Calculated volume per atom, minimum direct gap and maximum zone-centre phonon frequency without LO shift of crystals that contain aluminium

Below are calculated values for 18 crystals that contain aluminium. The table gives the volume per atom, minimum direct gap and maximum zone-centre phonon frequency without LO shift, computed with PBE in CP2K.

| crystal | structure | volume per atom (Å³) | minimum direct gap (eV) | max. phonon at Γ, no LO shift (cm⁻¹) |
|---|---|---|---|---|
| AlBN2 | R3m | 8.3 | 4.040 | 1005.63 |
| ScAlN2 | P-4m2 | 12.5 | 2.933 | 648.49 |
| Al5As4P | I-4 | 23.1 | 2.019 | 397.15 |
| Al2InAsP2 | P3m1 | 23.6 | 1.436 | 423.73 |
| Al4GaAs5 | Imm2 | 23.8 | 1.368 | 355.64 |
| InAlN2 | Pmn2_1 | 13.2 | 0.967 | 702.18 |
| Al3GaSb2P2 | P-4m2 | 25.2 | 0.798 | 393.38 |
| Al4SbAs2P | Pm | 24.5 | 0.728 | 393.54 |
| AlInAsP | Pmn2_1 | 24.9 | 0.652 | 394.06 |
| GaAlAs2 | R3m | 23.9 | 0.633 | 348.59 |
| Al4P3N | P-43m | 17.8 | 0.620 | 495.72 |
| Al2InSb3 | I-4m2 | 32.3 | 0.557 | 317.17 |
| Al2Ga2Sb3P | P-4m2 | 27.8 | 0.491 | 340.22 |
| AlIn2AsP2 | P3m1 | 25.6 | 0.423 | 366.01 |
| AlIn2N3 | I-4m2 | 14.2 | 0.412 | 627.81 |
| Al2SbP | R3m | 25.4 | 0.331 | 404.50 |
| InAlSb2 | P-4m2 | 33.3 | 0.257 | 301.34 |
| AlGaBAs3 | P3m1 | 20.5 | 0.163 | 614.04 |

The maximum zone-centre phonon frequency without LO shift and the volume per atom tend to move in opposite directions. A higher maximum zone-centre phonon frequency without LO shift usually comes with a smaller volume per atom. Al2SbP and Al4GaAs5 go against this. Al2SbP has a higher maximum zone-centre phonon frequency without LO shift (404.50 cm⁻¹ against 355.64 cm⁻¹), yet its volume per atom is larger (25.4 Å³ against 23.8 Å³). Al3GaSb2P2 and GaAlAs2 form one more exception. The maximum zone-centre phonon frequency without LO shift is higher for Al3GaSb2P2 (393.38 cm⁻¹) than for GaAlAs2 (348.59 cm⁻¹). The volume per atom, however, is larger for Al3GaSb2P2. It is 25.2 Å³, compared with 23.9 Å³ for GaAlAs2. Of the crystals in the table, 5 contain nitrogen. They average 695.97 cm⁻¹ in maximum zone-centre phonon frequency without LO shift. The remaining crystals average 388.41 cm⁻¹.